## Sheets that contain sulfur: band gap, effective electron mass and mean nearest-neighbour distance

I calculated the band gap, effective electron mass and mean nearest-neighbour distance of 6 sheets that contain sulfur with PBE, using GPAW 26.7.0, and collected the results in the following table.

| crystal | band gap (eV) | electron mass (mₑ) | mean nearest-neighbour distance (Å) |
|---|---|---|---|
| Mo2Te2SeS | 1.17 | 0.705 | 2.5456 |
| Mo4Te4SeS3 | 1.10 | 0.725 | 2.5381 |
| Ge6SnPbSe5S3 | 1.05 | 0.250 | 2.5372 |
| Hf2SnSeS5 | 0.79 | 0.456 | 2.5626 |
| ZrHfTiS6 | 0.77 | 0.551 | 2.4814 |
| HfSn2Se3S3 | 0.45 | 0.354 | 2.6040 |

HfSn2Se3S3 came out with the largest mean nearest-neighbour distance, 2.6040 Å, and ZrHfTiS6 with the smallest mean nearest-neighbour distance, 2.4814 Å. Across the table, the band gap did not follow the mean nearest-neighbour distance in any clear way.